Below are the volume per atom, minimum optical phonon frequency and maximum zone-centre phonon frequency without LO shift of 18 crystals of four elements. All values come from calculations with SevenNet-l3i5 in SevenNet 0.13.0.

```
crystal              volume per atom (Å³)  min. optical phonon at Γ (cm⁻¹)  max. phonon at Γ, no LO shift (cm⁻¹)
Mg3HfSn2O9 (P4/mmm)                  13.2                             −274                                 843.4
Ca2TiMoO6 (Fm-3m)                    12.4                             −216                                 814.3
MnFeAs2O6 (R3m)                      13.5                             −196                                 717.0
SnPbSO2 (P4/mmm)                     17.4                             −154                                 571.6
Ca2RuSnO6 (P4/mmm)                   12.8                             −149                                 782.7
Co3Pd2Si3Ge2 (Cmmm)                  13.9                             −113                                 464.2
Mg2ZnGeO4 (R3m)                      10.6                              −98                                 573.5
V2WCN2 (Pm)                          10.1                              −68                                 724.6
Li2TaNbSe6 (R-3)                     21.9                              −61                                 294.8
Y4MgScFe2 (R-3m)                     23.5                              −36                                 203.4
NaBiCl2F2 (P4mm)                     18.0                              −31                                 306.7
SrCaRu2O6 (Imm2)                     12.2                               31                                 560.0
Cu2AgAuSn4 (P3m1)                    21.6                               42                                 184.5
Al2Ga3As4P (R3m)                     23.1                               44                                 411.8
BePbSeS (Pmm2)                       24.2                               58                                 520.9
Ba3Ti2TaO9 (P4/mmm)                  13.6                               61                                 586.6
Ba3ZrSn2O9 (P4/mmm)                  14.9                               72                                 667.4
ScAl5WO12 (P1)                        9.8                              148                                 849.6
```

The volume per atom ranges from 9.8 Å³ for ScAl5WO12 to 24.2 Å³ for BePbSeS. The maximum zone-centre phonon frequency without LO shift and the volume per atom tend to move in opposite directions: crystals with a higher maximum zone-centre phonon frequency without LO shift mostly show a smaller volume per atom. An exception is Mg3HfSn2O9 against Mg2ZnGeO4: Mg3HfSn2O9 has the higher maximum zone-centre phonon frequency without LO shift of the two (843.4 cm⁻¹ against 573.5 cm⁻¹), yet its volume per atom of 13.2 Å³ is larger than that of Mg2ZnGeO4 (10.6 Å³). Averaged over the 10 crystals that contain oxygen, the volume per atom comes to 13.0 Å³. For the others the mean is 19.5 Å³. Phonon frequencies below zero in the table are imaginary frequencies written with a minus sign. They show that the structure, as given, is not stable. Whether every one of these crystals can actually be made is not something these calculations can show. Some of them exist only on paper.